# Point defects in crystals that contain selenium and their calculated change in volume per atom and maximum gap near the Fermi level

The following table reports the change in volume per atom and maximum gap near the Fermi level of 11 point defects in crystals that contain selenium. All values were computed at the WC level with SIESTA.

| crystal | crystal structure | defect | change in volume (%) | max. gap near the Fermi level (eV) |
|---|---|---|---|---|
| Zn8SeS7 | P3m1 | 4.76% Cl | 1.639 | 1.4 |
| Zn5TeSe2S2 | I-4m2 | 10% Al | 1.113 | 1.2 |
| Zn4SeS3 | Pm | 12.5% Ga | 2.894 | 1.2 |
| Zn4Cd2SeS5 | P3m1 | Ag-doped, cell of 36 atoms | -0.950 | 0.7 |
| Bi2SeO2 | I4/mmm | 10% In | -1.288 | 0.6 |
| ZnCd4Se5 | I-4m2 | 20% P | -2.890 | 0.5 |
| VAg3Se3S | R3m | P-doped, cell of 32 atoms | -0.126 | 0.4 |
| ZnCd4Se2S3 | R3m | 8.33% Al | -0.160 | 0.4 |
| ZnCd2HgSe3S | Pm | As-doped, cell of 32 atoms | -0.579 | 0.3 |
| ZnHgSeS | Cm | 12.5% Au, −3% biaxial strain in the (10-10) plane | 0.673 | 0.3 |
| ZnCu2GeSe2S2 | Pmn2_1 | 25% I | 7.456 | 0.2 |

The change in volume per atom and the maximum gap near the Fermi level appear to be unrelated in this table. Among the crystals considered, Zn8SeS7 with 4.76% Cl has the largest maximum gap near the Fermi level (1.4 eV) and ZnCu2GeSe2S2 with 25% I the smallest (0.2 eV).